**Band gap, density and volume per atom of crystals of space group Fd-3m**

The table lists the band gap, density and volume per atom of 6 crystals of space group Fd-3m, calculated with PBE+D3 in CP2K. The mean atomic mass is not calculated but follows from the formula.

```
crystal  mean atomic mass (u)  band gap (eV)  density (g/cm³)  volume per atom (Å³)
Si3N4                    20.0            3.4            3.979                  8.36
AlH3                      7.5            3.2            1.097                 11.36
GaH3                     18.2            0.3            2.423                 12.46
SnS2                     60.9            1.0            4.222                 23.97
NaBiSe2                  97.5            1.4            6.016                 26.91
SnSe2                    92.2            0.2            5.542                 27.63
```

The volume per atom ranges from 8.36 Å³ for Si3N4 to 27.63 Å³ for SnSe2. Density and volume per atom tend to rise together: a higher density mostly means a larger volume per atom. Against this, Si3N4 has a higher density than AlH3 (3.979 g/cm³ against 1.097 g/cm³) but a smaller volume per atom (8.36 Å³ against 11.36 Å³). To obtain density in g/cm³, divide the mean atomic mass in u by the volume per atom in Å³ and multiply by 1.6605.